# Results for yttrium vacancies: density of states near the Fermi level, defect formation energy and maximum shift of a host atom

The table below lists the density of states near the Fermi level, defect formation energy and maximum shift of a host atom of 6 yttrium vacancies, all calculated with PBE in GPAW.

| crystal | crystal structure | defect | DOS within 0.4 eV of the Fermi level (states/eV per atom) | defect formation energy (eV) | max. shift of a host atom (Å) |
|---|---|---|---|---|---|
| Y10Si3Ge3 | P-62m | Y vacancy (next to 3 Ge), cell of 31 atoms | 0.69 | 3.03 | 0.21 |
| YGa2 | P6/mmm | Y vacancy, cell of 23 atoms | 0.50 | 1.74 | 0.04 |
| YGa5Co | P4/mmm | Y vacancy, cell of 27 atoms | 0.39 | 2.84 | 0.16 |
| Y2C2IBr | – | Y vacancy (site 1 of 2), sheet, cell of 23 atoms | 0.22 | 3.99 | 0.20 |
| LiYGa4 | P-6m2 | Y vacancy, cell of 35 atoms | 0.22 | 2.56 | 0.25 |
| YB4 | P4/mbm | Y vacancy, cell of 39 atoms | 0.14 | 4.49 | 0.08 |

For these crystals, density of states near the Fermi level and maximum shift of a host atom vary largely independently of each other. The maximum shift of a host atom spans from 0.04 Å for the Y vacancy in YGa2 up to 0.25 Å for the Y vacancy in LiYGa4.

For the defect energies, the defects are neutral and atoms are taken from or returned to the pure elements.